# Maximum atomic spin moment and maximum gap near the Fermi level across point defects in crystals that contain titanium

PBE+U calculations in SIESTA gave the maximum atomic spin moment and maximum gap near the Fermi level listed here for 16 point defects in crystals that contain titanium. Before these calculations, the crystal structures had been relaxed with PBE.

```
crystal      crystal structure                                                                      defect  max. spin moment of an atom (μB)  max. gap near the Fermi level (eV)
TiZnO3                  Pna2_1                                                  Al-doped, cell of 40 atoms                              0.16                                3.24
MgTiB2O6                   R-3                                                  Al-doped, cell of 40 atoms                              0.08                                3.07
TiSi2O6                     C2                                                Si vacancy, cell of 35 atoms                              0.90                                2.63
NaTi2BiO6                 C2/m                                                   N-doped, cell of 30 atoms                              0.31                                2.47
Sr5ZrTi4O15               R-3m                                  Ti vacancy (site 1 of 2), cell of 24 atoms                              0.59                                2.46
TiSiO4                   I-4m2  Ti interstitial, −1.5% biaxial strain in the (001) plane, cell of 25 atoms                              2.11                                2.42
Ti3MnO8                 P6_3mc                                                  Sn-doped, cell of 24 atoms                              3.16                                2.18
BaSrTi2O6                  R3m                                  Ti vacancy (site 1 of 2), cell of 29 atoms                              0.85                                2.16
Ba2SrTi3O9                P3m1                                                  Bi-doped, cell of 30 atoms                              0.16                                1.90
PbTiO3                    Cmm2            N-doped, +1% biaxial strain in the (110) plane, cell of 30 atoms                              0.67                                1.78
KLaTi2O6                  Amm2                                                   N-doped, cell of 30 atoms                              0.78                                1.64
SrTi2PbO6                 P4mm                                                                    12.5% Bi                              0.18                                1.44
BaSr2Ti3O9                Cmmm                                   O vacancy (site 2 of 4), cell of 29 atoms                              0.44                                1.43
BaTiO3                    Amm2                                                   N-doped, cell of 30 atoms                              0.65                                1.17
ZrTi2Pb3O9                P4mm                                                  Fe-doped, cell of 30 atoms                              3.47                                1.15
SrTiO3        cubic perovskite                                            H interstitial, cell of 41 atoms                              0.42                                0.92
```

There is no clear link between maximum gap near the Fermi level and maximum atomic spin moment here. Of the crystals, 3 contain lead. Their mean maximum gap near the Fermi level is 1.46 eV, against 2.13 eV for the others. Al-doped TiZnO3 has the largest maximum gap near the Fermi level in the table, 3.24 eV, and the H interstitial in SrTiO3 the smallest maximum gap near the Fermi level, 0.92 eV.